### Net spin moments per atom of crystals that contain vanadium

The table that follows gathers 8 crystals that contain vanadium together with their net spin moments per atom. The values are not measured but calculated, with PBEsol as implemented in GPAW. The crystal structures used here had previously been relaxed with LDA. The column of mean atomic masses stands apart from the others: its values follow from the composition alone.

```json
[
  {"crystal": "NbVO4", "structure": "P-4m2", "mean atomic mass (u)": 34.64, "net moment per atom (μB)": 0.325},
  {"crystal": "TaNbV2O8", "structure": "C2/m", "mean atomic mass (u)": 41.98, "net moment per atom (μB)": 0.304},
  {"crystal": "VCu2BrN2", "structure": "P-6m2", "mean atomic mass (u)": 47.66, "net moment per atom (μB)": 0.099},
  {"crystal": "VOF", "structure": "R-3", "mean atomic mass (u)": 28.65, "net moment per atom (μB)": 0.667},
  {"crystal": "VOF", "structure": "P2_1/c", "mean atomic mass (u)": 28.65, "net moment per atom (μB)": 0.667},
  {"crystal": "VIr3O8", "structure": "C2/m", "mean atomic mass (u)": 62.97, "net moment per atom (μB)": 0.041},
  {"crystal": "VOF", "structure": "Pnma", "mean atomic mass (u)": 28.65, "net moment per atom (μB)": 0.667},
  {"crystal": "VOF", "structure": "R-3m", "mean atomic mass (u)": 28.65, "net moment per atom (μB)": 0.667}
]
```

Among the crystals that contain fluorine, of which there are 4, the net spin moment per atom averages 0.667 μB, while among the rest it averages 0.192 μB.